Minimum direct gap, ionisation energy, mean nearest-neighbour distance and electron affinity in a set of films that contain tellurium

Below are the minimum direct gap, ionisation energy, mean nearest-neighbour distance and electron affinity of 10 films that contain tellurium. We calculated them with r2SCAN, using VASP.

```
crystal,crystal structure,film,minimum direct gap (eV),ionisation energy (eV),mean nearest-neighbour distance (Å),electron affinity (eV)
MgCd2Te2Se(010),Cm,4.5 Å,2.7,5.98,2.6178,3.268
Zn3TeSeS(100),Imm2,4.0 Å,2.4,5.45,2.3447,3.089
BeCd4Te3Se2(010),Cm,6.5 Å,2.0,5.74,2.5337,3.693
RbInTe2(101),I4/mcm,8.5 Å,1.9,4.85,2.9809,3.116
CdPbTeSe(11-20),R3m,8.5 Å,1.8,5.08,2.7345,3.748
Cd4Te2SeS(11-20),R3m,8.8 Å,1.8,5.77,2.6406,3.998
Sc2GeTe4(100),I-4m2,5.9 Å,1.4,5.08,2.7769,4.132
SnPbTeS(100),Pmmn,4.4 Å,1.3,4.48,2.7247,3.455
Tl2CdGeTe4(100),I-42m,4.2 Å,1.1,5.32,2.8833,4.462
HgTe(110),zinc blende,9.2 Å,1.0,5.14,2.7714,4.167
```

Here minimum direct gap and electron affinity mostly move in opposite directions. A larger minimum direct gap usually comes with a smaller electron affinity. Cd4Te2SeS(11-20) and SnPbTeS(100) break the pattern. With 1.8 eV against 1.3 eV, Cd4Te2SeS(11-20) has the larger minimum direct gap. Its electron affinity of 3.998 eV is larger than the 3.455 eV of SnPbTeS(100). The largest minimum direct gap belongs to MgCd2Te2Se(010), with 2.7 eV. The smallest minimum direct gap belongs to HgTe(110), with 1.0 eV.